Minimum direct gap and ionisation energy of films with (010) faces

The values below are calculated with PBEsol in GPAW and cover the minimum direct gap and ionisation energy of 14 films with (010) faces. Before these calculations, the crystal structures are relaxed with PBE.

```
crystal	crystal structure	film	minimum direct gap (eV)	ionisation energy (eV)
Ga3Sb2P(010)	Imm2	19.0 Å	0.211	4.566
SiGe2Sn3C6(010)	Cm	15.3 Å	0.627	5.061
Ga2InAs3(010)	Imm2	6.2 Å	0.901	4.949
Bi2Sb2Te3Se3(010)	Cm	8.4 Å	0.909	4.738
BeCd2Se2S(010)	Imm2	18.4 Å	1.195	5.504
AlGaInP3(010)	Imm2	8.0 Å	1.520	5.402
Ta2O5(010)	Cmmm	13.1 Å	1.665	5.685
AlGa2As2P(010)	Imm2	4.0 Å	1.781	5.394
AlGa2InP4(010)	Cm	4.0 Å	2.108	5.791
GaAlN2(010)	Pmc2_1	16.5 Å	2.319	5.822
SiGeO4(010)	P2_1/c	6.6 Å	2.706	8.308
Si2N2O(010)	Cmc2_1	8.3 Å	3.034	6.576
ZrHfO4(010)	Pmmn	7.2 Å	3.575	6.003
SiO2(010)	Pna2_1	14.2 Å	4.077	7.853
```

In most cases, the crystal with the larger minimum direct gap also has the higher ionisation energy. The tendency does not hold for Bi2Sb2Te3Se3(010) and SiGe2Sn3C6(010). With a minimum direct gap of 0.909 eV, Bi2Sb2Te3Se3(010) exceeds SiGe2Sn3C6(010) (0.627 eV) in this respect, but its ionisation energy of 4.738 eV is lower than that of SiGe2Sn3C6(010), which is 5.061 eV.

The comparison of AlGa2As2P(010) with BeCd2Se2S(010) yields another exception. Here AlGa2As2P(010) shows the larger minimum direct gap, 1.781 eV against 1.195 eV, and nonetheless its ionisation energy is lower, 5.394 eV against 5.504 eV. The mean minimum direct gap is 3.011 eV among the 5 crystals that contain oxygen and 1.286 eV among the others.